The table lists the mean nearest-neighbour distance, density of states near the Fermi level, work function and surface energy of 11 films with (110) faces, calculated with PBEsol in the unnamed plane-wave code.

```json
[
  {"crystal": "Al2RhOs(110)", "crystal structure": "Heusler", "film": "4.2 Å", "mean nearest-neighbour distance (Å)": 2.56, "DOS within 0.2 eV of the Fermi level (states/eV per atom)": 1.17, "work function (eV)": 4.910, "surface energy (J/m²)": 2.7},
  {"crystal": "MnCoNiPd(110)", "crystal structure": "Pmm2", "film": "8.5 Å", "mean nearest-neighbour distance (Å)": 2.44, "DOS within 0.2 eV of the Fermi level (states/eV per atom)": 0.96, "work function (eV)": 4.862, "surface energy (J/m²)": 2.0},
  {"crystal": "Mo(110)", "crystal structure": "bcc", "film": "6.6 Å", "mean nearest-neighbour distance (Å)": 2.64, "DOS within 0.2 eV of the Fermi level (states/eV per atom)": 0.99, "work function (eV)": 4.785, "surface energy (J/m²)": 3.2},
  {"crystal": "MnCoSb4(110)", "crystal structure": "P2/m", "film": "8.6 Å", "mean nearest-neighbour distance (Å)": 2.47, "DOS within 0.2 eV of the Fermi level (states/eV per atom)": 0.62, "work function (eV)": 4.599, "surface energy (J/m²)": 0.9},
  {"crystal": "ZrRu(110)", "crystal structure": "CsCl type", "film": "9.1 Å", "mean nearest-neighbour distance (Å)": 2.72, "DOS within 0.2 eV of the Fermi level (states/eV per atom)": 0.77, "work function (eV)": 4.323, "surface energy (J/m²)": 2.3},
  {"crystal": "TiAlAg2(110)", "crystal structure": "P4/mmm", "film": "4.2 Å", "mean nearest-neighbour distance (Å)": 2.66, "DOS within 0.2 eV of the Fermi level (states/eV per atom)": 0.83, "work function (eV)": 4.305, "surface energy (J/m²)": 1.4},
  {"crystal": "TiVSi2Ge2(110)", "crystal structure": "F222", "film": "10.3 Å", "mean nearest-neighbour distance (Å)": 2.50, "DOS within 0.2 eV of the Fermi level (states/eV per atom)": 0.67, "work function (eV)": 4.187, "surface energy (J/m²)": 2.2},
  {"crystal": "Sc3AuRu2(110)", "crystal structure": "P4/mmm", "film": "9.2 Å", "mean nearest-neighbour distance (Å)": 2.69, "DOS within 0.2 eV of the Fermi level (states/eV per atom)": 0.68, "work function (eV)": 4.080, "surface energy (J/m²)": 1.9},
  {"crystal": "TiNbC2(110)", "crystal structure": "P4/mmm", "film": "11.0 Å", "mean nearest-neighbour distance (Å)": 2.12, "DOS within 0.2 eV of the Fermi level (states/eV per atom)": 0.35, "work function (eV)": 3.846, "surface energy (J/m²)": 1.7},
  {"crystal": "TiTaNb2C4(110)", "crystal structure": "P4mm", "film": "11.1 Å", "mean nearest-neighbour distance (Å)": 2.13, "DOS within 0.2 eV of the Fermi level (states/eV per atom)": 0.40, "work function (eV)": 3.746, "surface energy (J/m²)": 1.8},
  {"crystal": "Ta2V3CN4(110)", "crystal structure": "I4/mmm", "film": "8.4 Å", "mean nearest-neighbour distance (Å)": 2.03, "DOS within 0.2 eV of the Fermi level (states/eV per atom)": 0.60, "work function (eV)": 3.473, "surface energy (J/m²)": 1.3}
]
```

Most crystals with a higher density of states near the Fermi level also show a larger work function, although the pattern is not strict. Against this tendency, TiAlAg2(110) combines a higher density of states near the Fermi level than MnCoSb4(110) (0.83 states/eV per atom against 0.62 states/eV per atom) with a work function that is smaller (4.305 eV against 4.599 eV). The 3 crystals that contain carbon have a mean work function of 3.688 eV, the others a mean of 4.506 eV.